# Crystals that contain tin, minimum direct gap, effective hole mass and effective electron mass from calculation

We report calculated minimum direct gap, effective hole mass and effective electron mass for 7 crystals that contain tin. Calculations used LDA (VWN) in FLEUR. Input structures were relaxed with PBEsol in a separate step. The mean atomic masses listed are formula-based values, not calculation results.

```
crystal       structure  minimum direct gap (eV)  mean atomic mass (u)  hole mass (mₑ)  electron mass (mₑ)
TiSnPb2O6         Fm-3m                     2.59                  67.7           0.527                0.28
Si2GeSnO8          Cmm2                     2.39                  31.3           1.373                0.32
SnO2           I4_1/amd                     1.80                  50.2           3.468                0.21
TaCoSn     half-Heusler                     1.47                 119.5           1.215                1.22
SiSn3O8            C2/m                     1.33                  42.7           1.456                0.23
GeSn3O8            C2/m                     0.82                  46.4           1.443                0.18
SnC         zinc blende                     0.82                  65.4           0.183                0.08
```

The effective electron mass ranges from 0.08 mₑ for SnC to 1.22 mₑ for TaCoSn. Crystals with a larger minimum direct gap tend to have a larger effective electron mass. For TiSnPb2O6 and TaCoSn the trend does not hold: TiSnPb2O6 has the larger minimum direct gap (2.59 eV, 1.47 eV for TaCoSn), and its effective electron mass of 0.28 mₑ is smaller than the 1.22 mₑ of TaCoSn.